Table of band gap and effective hole mass for crystals that contain scandium

Using GPAW, I obtained the band gap and effective hole mass of 6 crystals that contain scandium at the LDA level. These calculated values are listed in the table. All calculations start from structures that I relaxed previously with PBE+D3(BJ).

```
crystal,band gap (eV),hole mass (mₑ)
ScAgBr4 (P2/m),1.24,0.937
Sc2SeS2 (P-3m1),1.02,1.244
ScAuBr4 (C2/m),0.65,0.964
Sc2Sb2Te3S3 (Cm),0.55,0.384
ScBi2SbTe4Se2 (Pm),0.53,0.171
ScSbTe2Se (Cm),0.44,0.543
```

Of the crystals in the table, ScAgBr4 has the largest band gap, 1.24 eV, and ScSbTe2Se has the smallest, 0.44 eV. On the whole, the band gap rises with the effective hole mass: where the effective hole mass is larger, the band gap is mostly larger too. An exception is Sc2SeS2: its effective hole mass of 1.244 mₑ is larger than that of ScAgBr4 (0.937 mₑ), but its band gap is smaller, 1.02 eV compared with 1.24 eV. Splitting the table, the 3 crystals that contain tellurium average 0.51 eV in band gap, while the others average 0.97 eV.